Table of minimum direct gap and refractive index for crystals that contain sulfur

The minimum direct gap and refractive index listed here for 12 crystals that contain sulfur are calculated values (r2SCAN, the unnamed code).

```json
[
  {"crystal": "Zn3PbS4", "structure": "P3m1", "minimum direct gap (eV)": 1.5, "long-wavelength refractive index": 2.496},
  {"crystal": "BeCd3Se2S2", "structure": "Cmm2", "minimum direct gap (eV)": 1.8, "long-wavelength refractive index": 2.426},
  {"crystal": "Zn4CdSe2S3", "structure": "R3m", "minimum direct gap (eV)": 1.8, "long-wavelength refractive index": 2.414},
  {"crystal": "Zn3CdSeS3", "structure": "Cm", "minimum direct gap (eV)": 2.1, "long-wavelength refractive index": 2.372},
  {"crystal": "MgCu2SiS4", "structure": "I-42m", "minimum direct gap (eV)": 2.1, "long-wavelength refractive index": 2.461},
  {"crystal": "Zn7CdS8", "structure": "P3m1", "minimum direct gap (eV)": 2.2, "long-wavelength refractive index": 2.336},
  {"crystal": "AlS", "structure": "Pnnm", "minimum direct gap (eV)": 2.2, "long-wavelength refractive index": 2.300},
  {"crystal": "Hf2SN2", "structure": "P6_3/mmc", "minimum direct gap (eV)": 2.3, "long-wavelength refractive index": 2.815},
  {"crystal": "Li2CdSnS4", "structure": "Pmn2_1", "minimum direct gap (eV)": 2.5, "long-wavelength refractive index": 2.141},
  {"crystal": "Be4S3O", "structure": "P-43m", "minimum direct gap (eV)": 3.0, "long-wavelength refractive index": 2.189},
  {"crystal": "Mg3ZnS4", "structure": "P-43m", "minimum direct gap (eV)": 3.6, "long-wavelength refractive index": 2.032},
  {"crystal": "Li2Al2SeS3", "structure": "C2", "minimum direct gap (eV)": 3.8, "long-wavelength refractive index": 2.037}
]
```

The refractive index ranges from 2.032 for Mg3ZnS4 to 2.815 for Hf2SN2. Sorting by minimum direct gap roughly reverses the order by refractive index, with lower refractive indices mostly among crystals of larger minimum direct gap. Not every pair fits. Although the minimum direct gap of Hf2SN2 is larger than that of Zn4CdSe2S3 (2.3 eV, 1.8 eV), its refractive index, 2.815, is higher than the 2.414 of Zn4CdSe2S3.

Calculations of this kind do not show whether all of these crystals can be made. Some exist only on paper.